# Crystals of three elements compared by effective hole mass, effective electron mass and minimum direct gap

Using GPAW 26.7.0, the effective hole mass, effective electron mass and minimum direct gap of 9 crystals of three elements were calculated with GLLB-SC. The results are set out in the table below. The geometries were not relaxed with the method used here but beforehand with r2SCAN. Note the difference in kind: the mean atomic mass comes from the formula, not from the calculations.

| crystal | hole mass (mₑ) | electron mass (mₑ) | mean atomic mass (u) | minimum direct gap (eV) |
|---|---|---|---|---|
| Sr2SnO4 (I4/mmm) | 1.748 | 0.42 | 51.14 | 5.839 |
| Cd3Se2S (R3) | 0.322 | 0.12 | 87.87 | 1.658 |
| Ga2HgSe4 (I-4) | 0.301 | 0.14 | 93.70 | 1.843 |
| CsTlBr3 (Fm-3m) | 0.574 | 0.24 | 115.40 | 1.391 |
| SrCa2As2 (P-3m1) | 0.630 | 0.76 | 63.52 | 3.334 |
| Ga2PbTe4 (Cccm) | 0.467 | 0.29 | 122.44 | 1.502 |
| CdPbSe2 (P-4m2) | 0.733 | 0.33 | 119.39 | 2.022 |
| B3As2N (Imm2) | 0.251 | 0.36 | 32.71 | 0.944 |
| Si10GeSn (Cm) | 0.227 | 0.27 | 39.35 | 1.222 |

By and large, minimum direct gap and effective hole mass rise together in this table, with a larger minimum direct gap usually meaning a larger effective hole mass. Not every pair fits, however. For Ga2HgSe4 and CsTlBr3 the minimum direct gap is 1.843 eV and 1.391 eV, and the effective hole mass is 0.301 mₑ and 0.574 mₑ, so the larger minimum direct gap here goes with the smaller effective hole mass. The largest effective hole mass in the table belongs to Sr2SnO4, at 1.748 mₑ, and the smallest to Si10GeSn, at 0.227 mₑ.